The calculations covered 13 crystals that contain selenium. They were done in the unnamed plane-wave code with r2SCAN+rVV10. The table records the formation energy, mean nearest-neighbour distance, density and band gap for each.

| crystal | structure | formation energy (eV/atom) | mean nearest-neighbour distance (Å) | density (g/cm³) | band gap (eV) |
|---|---|---|---|---|---|
| Re4Te3Se3S2 | P3m1 | −0.0514 | 2.52 | 9.3 | 0.00 |
| W2Mo2Te7Se | Pm | −0.2346 | 2.71 | 8.3 | 0.00 |
| Sn4Te2SeS | P4/mmm | −0.3075 | 3.06 | 6.1 | 0.00 |
| CdPd5Se | P4/mmm | −0.3307 | 2.61 | 10.6 | 0.00 |
| VCrP2Se8 | C2 | −0.4444 | 2.26 | 4.6 | 0.16 |
| PtSnSe4 | Imma | −0.4455 | 2.55 | 7.0 | 0.44 |
| SnPb2Se3 | P-3m1 | −0.5931 | 3.03 | 7.5 | 0.17 |
| In8TeSe6S | P3m1 | −0.6272 | 2.65 | 5.4 | 0.68 |
| WMo3Se8 | P-6m2 | −0.7206 | 2.53 | 7.4 | 0.98 |
| WSeS | P3m1 | −0.7922 | 2.46 | 8.4 | 0.43 |
| NbMoSe3S | Pmm2 | −0.9445 | 2.50 | 6.1 | 0.00 |
| Hf2SnSe6 | P-3m1 | −1.1764 | 2.68 | 6.8 | 0.72 |
| Sc2TeSe2 | R3m | −1.7363 | 2.74 | 4.8 | 0.66 |

A larger band gap generally went with a lower formation energy. This was a tendency, not a strict rule. PtSnSe4 went against this. Its band gap was larger than that of NbMoSe3S (0.44 eV against 0.00 eV). Yet its formation energy was higher: −0.4455 eV/atom against −0.9445 eV/atom. Likewise, WMo3Se8 did not follow the pattern when set against Sc2TeSe2. Its band gap was larger: 0.98 eV compared with 0.66 eV. Its formation energy was nevertheless higher: −0.7206 eV/atom compared with −1.7363 eV/atom.